Calculated density and volume per atom of crystals of space group R-3m

Here we look at 10 crystals of space group R-3m. Their density and volume per atom were calculated with CHGNet 0.3.0, using the chgnet package, and are collected in the table.

| crystal | density (g/cm³) | volume per atom (Å³) |
|---|---|---|
| TiVO4 | 4.823 | 9.34 |
| TiVC2 | 5.348 | 9.54 |
| NaCoO2 | 4.825 | 9.80 |
| ZrTiO4 | 5.389 | 10.43 |
| Cu | 8.926 | 11.82 |
| InCu3O2 | 6.313 | 14.79 |
| CsBiF4 | 5.728 | 20.19 |
| RbLaO2 | 5.232 | 20.34 |
| GaSb | 5.271 | 30.16 |
| K4ZnP2 | 1.991 | 33.80 |

Comparing the volume per atom and the density column, we find no clear trend between them. To find the density, divide the mean atomic mass by the volume per atom. If the mass is given in u and the volume in Å³, a factor of 1.6605 converts the result to g/cm³.

Looking down the volume per atom column, the largest value belongs to K4ZnP2 (33.80 Å³) and the smallest to TiVO4 (9.34 Å³). If we separate the 3 crystals that contain titanium from the rest, the mean volume per atom is 9.77 Å³ for the first group and 20.13 Å³ for the second.